### Lattice parameter c and formation energy across crystals of space group P4/nmm that contain antimony

Here are lattice parameter c and formation energy for 6 crystals of space group P4/nmm that contain antimony. None of these are measured. They were calculated with LDA in the unnamed code.

```json
[
  {"crystal": "LiAuSb", "c (Å)": 5.969, "formation energy (eV/atom)": -0.200},
  {"crystal": "AuPdSb", "c (Å)": 5.868, "formation energy (eV/atom)": -0.085},
  {"crystal": "CdAuSb", "c (Å)": 5.567, "formation energy (eV/atom)": 0.055},
  {"crystal": "GaAuSb", "c (Å)": 5.043, "formation energy (eV/atom)": 0.072},
  {"crystal": "AgAuSb", "c (Å)": 6.107, "formation energy (eV/atom)": 0.134},
  {"crystal": "CuAuSb", "c (Å)": 5.616, "formation energy (eV/atom)": 0.163}
]
```

AgAuSb has the largest lattice parameter c, at 6.107 Å. GaAuSb has the smallest, at 5.043 Å. Lattice parameter c does not tell us much about formation energy here. There is no clear pattern.